## Calculated layer spacing, energy above the bulk, minimum direct gap and mean nearest-neighbour distance for sheets that contain selenium

The table lists the layer spacing, energy above the bulk, minimum direct gap and mean nearest-neighbour distance of 10 sheets that contain selenium. All values were calculated with r2SCAN+D3(BJ) in VASP.

```
crystal          form  layer spacing (Å)  energy above the bulk (J/m²)  minimum direct gap (eV)  mean nearest-neighbour distance (Å)
Ga2In2SeS3   2 layers             8.0892                         0.267                     1.97                                2.387
ZrSeS2       2 layers             9.2058                         0.346                     1.07                                2.390
W3SeS5       2 layers             6.3151                         0.477                     1.62                                2.417
W3TeSe2S3    2 layers             6.5796                         0.537                     0.67                                2.474
WMoSe4       3 layers             6.5334                         0.468                     1.46                                2.527
ZrHfSe2S2    2 layers             6.0562                         0.348                     0.99                                2.583
In3Se2S      2 layers             8.3720                         0.264                     1.61                                2.594
ZrHf3Se8     2 layers             6.2145                         0.361                     0.86                                2.666
Sb4Te2Se3S   2 layers             9.8657                         0.375                     0.50                                2.838
BiSb3Te4Se2  2 layers            10.2098                         0.321                     0.66                                2.971
```

At the top of the range in mean nearest-neighbour distance stands BiSb3Te4Se2, with 2.971 Å. At the bottom stands Ga2In2SeS3, with 2.387 Å. On the whole, the mean nearest-neighbour distance is smaller in crystals whose minimum direct gap is larger. The trend is not without exceptions.

One exception is In3Se2S compared with W3TeSe2S3: In3Se2S has the larger minimum direct gap of the two (1.61 eV against 0.67 eV), yet its mean nearest-neighbour distance is larger (2.594 Å against 2.474 Å). Compare W3TeSe2S3 and BiSb3Te4Se2. Their minimum direct gap is close (0.67 eV, 0.66 eV). Their mean nearest-neighbour distance clearly differs (2.474 Å, 2.971 Å).